# Crystals that contain oxygen, Poisson's ratio, maximum zone-centre phonon frequency without LO shift, longitudinal speed of sound and volume per atom

Here you find 16 crystals that contain oxygen, each with its Poisson's ratio, maximum zone-centre phonon frequency without LO shift, longitudinal speed of sound and volume per atom. These numbers come from PET-OMat-S calculations run in UPET.

\begin{tabular}{lrrrr}
\hline
crystal & Poisson's ratio & max. phonon at Γ, no LO shift (cm⁻¹) & longitudinal speed of sound (km/s) & volume per atom (Å³) \\
\hline
K3TaBi2O9 (P4/mmm) & 0.19 & 672 & 5.68 & 14.752 \\
Mg3ZnO4 (Pm-3m) & 0.22 & 503 & 8.19 & 9.789 \\
RbAlC2O6 (R-3) & 0.26 & 1408 & 5.91 & 12.631 \\
TiWO5 (Pmc2\_1) & 0.26 & 998 & 2.83 & 16.796 \\
Ca2CoO3 (Immm) & 0.26 & 708 & 6.99 & 12.527 \\
Cr2TlBiO6 (Pmm2) & 0.27 & 618 & 3.86 & 13.585 \\
Ta2NbAsO10 (Cm) & 0.28 & 957 & 6.02 & 13.226 \\
TiNbO4 (Pmn2\_1) & 0.30 & 665 & 8.21 & 11.500 \\
MgGaInO4 (Imma) & 0.31 & 609 & 6.41 & 12.051 \\
TaVO4 (Pnc2) & 0.32 & 841 & 6.46 & 11.397 \\
TaVO4 (P-42\_1m) & 0.32 & 817 & 6.76 & 11.524 \\
Nb3WO8 (Pmmm) & 0.33 & 682 & 7.21 & 12.310 \\
TiWO5 (Pmn2\_1) & 0.33 & 942 & 6.60 & 13.575 \\
Ca2MgCdO4 (P3m1) & 0.35 & 614 & 6.00 & 15.416 \\
LaScO3 (P-6m2) & 0.36 & 643 & 6.12 & 18.854 \\
Mg2CdCuO4 (Pm) & 0.39 & 580 & 5.49 & 13.233 \\
\hline
\end{tabular}

The Poisson's ratio is highest for Mg2CdCuO4 (0.39) and lowest for K3TaBi2O9 (0.19). Knowing the maximum zone-centre phonon frequency without LO shift of a crystal here does not tell you much about its Poisson's ratio.

Keep in mind that calculations like these don't show whether all of these crystals can actually be made. Some of them exist only on paper.